### How crystals that contain iron compare in degree of spin polarisation near the Fermi level and formation energy

Each of the 10 crystals that contain iron in this table comes with its degree of spin polarisation near the Fermi level and formation energy, as calculated with PW91 in SIESTA.

```
crystal              degree of spin polarisation (%)  formation energy (eV/atom)
InFeO3 (P6_3/mmc)                              35.14                       -1.45
FePt3 (Cu3Au type)                             31.93                       -0.22
FePd3 (Cu3Au type)                             44.02                       -0.13
FeNi3 (Cmmm)                                   70.74                       -0.05
Fe2Ni (I4/mmm)                                 57.94                       -0.03
FeNi (R-3m)                                    65.44                       -0.01
Fe2Co2NiPd3 (P2/m)                             69.91                        0.00
Fe2Ni (CdI2 type)                              68.12                        0.03
Fe2TeSe (P-3m1)                                50.34                        0.09
Fe2Ni (cubic Laves)                            24.56                        0.18
```

Of all the crystals here, FeNi3 has the highest degree of spin polarisation near the Fermi level (70.74 %) and Fe2Ni (cubic Laves) the lowest (24.56 %). Sorting the crystals by formation energy does not bring any clear order to their degrees of spin polarisation near the Fermi level. Split the table in two. The 6 crystals that contain nickel average 59.45 % in degree of spin polarisation near the Fermi level, the others 40.36 %.